### Densities of states near the Fermi level across crystals that contain ruthenium

Calculations with PBE in VASP 6.6.1 supplied the densities of states near the Fermi level shown for the 15 crystals that contain ruthenium in this table. The mean atomic mass needs no calculation of this kind, since it is fixed by the formula of each crystal.

\begin{tabular}{lrrr}
\hline
crystal & structure & DOS within 0.2 eV of the Fermi level (states/eV per atom) & mean atomic mass (u) \\
\hline
NiRu2Si6 & Immm & 0.364 & 47.70 \\
RuMoN2 & P-3m1 & 0.872 & 56.26 \\
AlInCoRu & P4mm & 0.734 & 75.45 \\
ZrRu2MoN2 & P4mm & 0.831 & 69.55 \\
NbVRu2N4 & Cm & 0.525 & 50.25 \\
Al4Ni2AgRu & R-3m & 0.303 & 54.28 \\
NiRu3Si4 & R3 & 0.678 & 59.28 \\
RbRuMoAs2 & I-4m2 & 0.603 & 86.47 \\
CuRu2 & I4/mcm & 1.154 & 88.56 \\
Ru3Re & P6\_3/mmc & 0.726 & 122.35 \\
RhRu & P2/m & 1.122 & 101.99 \\
NiRu & P-3m1 & 1.507 & 79.88 \\
Ni3RuSi4 & Pm & 0.229 & 48.69 \\
MnPdPtRu & Pmmm & 1.109 & 114.38 \\
SrCaHfRuO6 & F-43m & 0.262 & 50.33 \\
\hline
\end{tabular}

Sorting the table by density of states near the Fermi level shows the mean atomic mass changing in the same direction in most cases, if not in all. Not every pair follows it, however. For RuMoN2 the density of states near the Fermi level is 0.872 states/eV per atom and for RbRuMoAs2 it is 0.603 states/eV per atom, so RuMoN2 has the higher density of states near the Fermi level, but its mean atomic mass of 56.26 u is lower than the 86.47 u found for RbRuMoAs2.

The highest density of states near the Fermi level in the set belongs to NiRu (1.507 states/eV per atom), and the lowest belongs to Ni3RuSi4 (0.229 states/eV per atom). Although AlInCoRu and Ru3Re are almost equal in density of states near the Fermi level (0.734 states/eV per atom and 0.726 states/eV per atom), they differ markedly in mean atomic mass (75.45 u and 122.35 u). Separating out the 3 crystals that contain silicon gives a mean density of states near the Fermi level of 0.424 states/eV per atom for that group and 0.812 states/eV per atom for the remainder.